The following table gives 6 crystals of space group P6_3mc that contain tellurium together with their bulk modulus and lattice parameter c, as obtained from LDA calculations run in CP2K 2026.2.

```
crystal  bulk modulus (GPa)   c (Å)
MoTeSe                 50.1  13.296
HgZnTe2                49.5  14.485
SnTe2                  48.5  12.001
Al2TeSe                28.7  16.647
In2TeSe                26.8  16.999
ZnPbTe2                26.5  16.637
```

In2TeSe stands out with the largest lattice parameter c in the table (16.999 Å), while the smallest lattice parameter c belongs to SnTe2 (12.001 Å). As a rule, though not without exceptions, the crystals whose lattice parameter c is larger have a lower bulk modulus. MoTeSe and SnTe2 are an example that does not fit. Although the lattice parameter c of MoTeSe is larger (13.296 Å, versus 12.001 Å for SnTe2), its bulk modulus is higher (50.1 GPa, versus 48.5 GPa).